Listed below are the densities of states near the Fermi level of 16 crystals that contain lanthanum, as calculated in VASP with SCAN. Prior to these calculations, the crystal structures were relaxed with PBEsol. The column for the mean atomic mass is derived from the formula of each crystal rather than from the calculations.

<table>
<tr><th>crystal</th><th>structure</th><th>DOS within 0.2 eV of the Fermi level (states/eV per atom)</th><th>mean atomic mass (u)</th></tr>
<tr><td>LaTl3</td><td>Cu3Au type</td><td>0.523</td><td>188.01</td></tr>
<tr><td>LaYAu2Bi4</td><td>P4mm</td><td>0.398</td><td>182.21</td></tr>
<tr><td>LaBi</td><td>rock salt</td><td>0.127</td><td>173.94</td></tr>
<tr><td>LaPt2Si</td><td>R-3m</td><td>0.428</td><td>139.29</td></tr>
<tr><td>La2IrSn4</td><td>Amm2</td><td>0.506</td><td>134.98</td></tr>
<tr><td>LaIn3</td><td>Cu3Au type</td><td>0.484</td><td>120.84</td></tr>
<tr><td>LaRu3SiSb</td><td>P-6m2</td><td>0.767</td><td>98.66</td></tr>
<tr><td>Ca3La3Sn2</td><td>Pmmm</td><td>0.890</td><td>96.80</td></tr>
<tr><td>LaPd2Si</td><td>R-3m</td><td>0.469</td><td>94.96</td></tr>
<tr><td>CaLa2HfZn4</td><td>R-3m</td><td>0.927</td><td>94.74</td></tr>
<tr><td>LaHfN2</td><td>P4/mmm</td><td>0.238</td><td>86.35</td></tr>
<tr><td>LaRu3Si2</td><td>P6/mmm</td><td>0.869</td><td>83.05</td></tr>
<tr><td>LaAl2PbO6</td><td>R32</td><td>0.241</td><td>49.61</td></tr>
<tr><td>LaFeO3</td><td>R-3c</td><td>0.309</td><td>48.55</td></tr>
<tr><td>LaVO3</td><td>cubic perovskite</td><td>0.555</td><td>47.57</td></tr>
<tr><td>La2MnAlO6</td><td>P4/mmm</td><td>0.080</td><td>45.57</td></tr>
</table>

Among these crystals, the density of states near the Fermi level is highest for CaLa2HfZn4 (0.927 states/eV per atom) and lowest for La2MnAlO6 (0.080 states/eV per atom). Within this table, the mean atomic mass and the density of states near the Fermi level show no clear relation to each other. In mean atomic mass, Ca3La3Sn2 and LaPd2Si are almost equal, at 96.80 u and 94.96 u. In density of states near the Fermi level, by contrast, they differ distinctly, at 0.890 states/eV per atom and 0.469 states/eV per atom. Among the 4 crystals that contain oxygen, the density of states near the Fermi level averages 0.296 states/eV per atom, whereas the remaining crystals average 0.552 states/eV per atom. These results do not indicate whether all of the crystals can be made. Some of them remain purely theoretical.